# Calculated formation energy, band gap and net spin moment per atom for crystals of 5 elements

The 6 crystals of 5 elements in this table are compared by formation energy, band gap and net spin moment per atom. The calculations used PBE and were run in Quantum ESPRESSO.

```
crystal        structure  formation energy (eV/atom)  band gap (eV)  net moment per atom (μB)
ZrHfNb2VN5          Imm2                      -1.276            0.0                     0.102
Co4NiPdGe2O8        C2/m                      -0.911            0.0                     0.026
Cr3FeCoMoB4           Pm                      -0.391            0.0                     0.228
Sr4Ti2NbSnO12     I4/mmm                      -2.790            0.0                     0.042
ZrRuSnPbO6           R3m                      -1.661            0.0                     0.200
SrCaZrFeO6         F-43m                      -2.578            0.0                     0.200
```

The table shows no clear relation between net spin moment per atom and formation energy.